The values of electron affinity, ionisation energy and band gap shown here for 12 films that contain aluminium come from PBEsol calculations carried out in GPAW 26.7.0.

```json
[
  {"crystal": "AlIn2P3(010)", "crystal structure": "Cc", "film": "6.1 Å", "electron affinity (eV)": 4.886, "ionisation energy (eV)": 5.4, "band gap (eV)": 0.529},
  {"crystal": "InAlSb2(11-20)", "crystal structure": "R3m", "film": "11.2 Å", "electron affinity (eV)": 4.204, "ionisation energy (eV)": 4.7, "band gap (eV)": 0.534},
  {"crystal": "Al2GaInSb4(010)", "crystal structure": "Cm", "film": "8.8 Å", "electron affinity (eV)": 4.094, "ionisation energy (eV)": 4.8, "band gap (eV)": 0.666},
  {"crystal": "Al2GaAs3(11-20)", "crystal structure": "P3m1", "film": "10.0 Å", "electron affinity (eV)": 4.549, "ionisation energy (eV)": 5.2, "band gap (eV)": 0.672},
  {"crystal": "AlInP2(100)", "crystal structure": "P-4m2", "film": "10.0 Å", "electron affinity (eV)": 4.517, "ionisation energy (eV)": 5.3, "band gap (eV)": 0.821},
  {"crystal": "AlIn2As3(11-20)", "crystal structure": "P3m1", "film": "8.4 Å", "electron affinity (eV)": 4.002, "ionisation energy (eV)": 5.1, "band gap (eV)": 1.099},
  {"crystal": "AlAgSe2(110)", "crystal structure": "I-42d", "film": "8.4 Å", "electron affinity (eV)": 4.048, "ionisation energy (eV)": 5.8, "band gap (eV)": 1.723},
  {"crystal": "GaAlAs2(11-20)", "crystal structure": "P3m1", "film": "4.0 Å", "electron affinity (eV)": 3.788, "ionisation energy (eV)": 5.7, "band gap (eV)": 1.878},
  {"crystal": "GaAlN2(11-20)", "crystal structure": "R3m", "film": "7.8 Å", "electron affinity (eV)": 3.743, "ionisation energy (eV)": 5.7, "band gap (eV)": 1.951},
  {"crystal": "Al5As4P(100)", "crystal structure": "Imm2", "film": "4.0 Å", "electron affinity (eV)": 3.784, "ionisation energy (eV)": 5.7, "band gap (eV)": 1.951},
  {"crystal": "AlIn3P4(11-20)", "crystal structure": "P3m1", "film": "4.1 Å", "electron affinity (eV)": 3.719, "ionisation energy (eV)": 5.7, "band gap (eV)": 1.993},
  {"crystal": "AlAs(10-10)", "crystal structure": "wurtzite", "film": "3.5 Å", "electron affinity (eV)": 3.229, "ionisation energy (eV)": 5.6, "band gap (eV)": 2.413}
]
```

Broadly speaking, crystals whose band gap is larger mostly have a higher ionisation energy too. Comparing AlAs(10-10) and AlAgSe2(110) shows an exception. The band gap is larger for AlAs(10-10) (2.413 eV) than for AlAgSe2(110) (1.723 eV). The ionisation energy, however, is lower for AlAs(10-10) (5.6 eV) than for AlAgSe2(110) (5.8 eV). AlAgSe2(110) has the highest ionisation energy in the table, at 5.8 eV, while InAlSb2(11-20) has the lowest ionisation energy, at 4.7 eV. The mean ionisation energy is 5.2 eV for the 6 crystals that contain indium and 5.6 eV for all the others.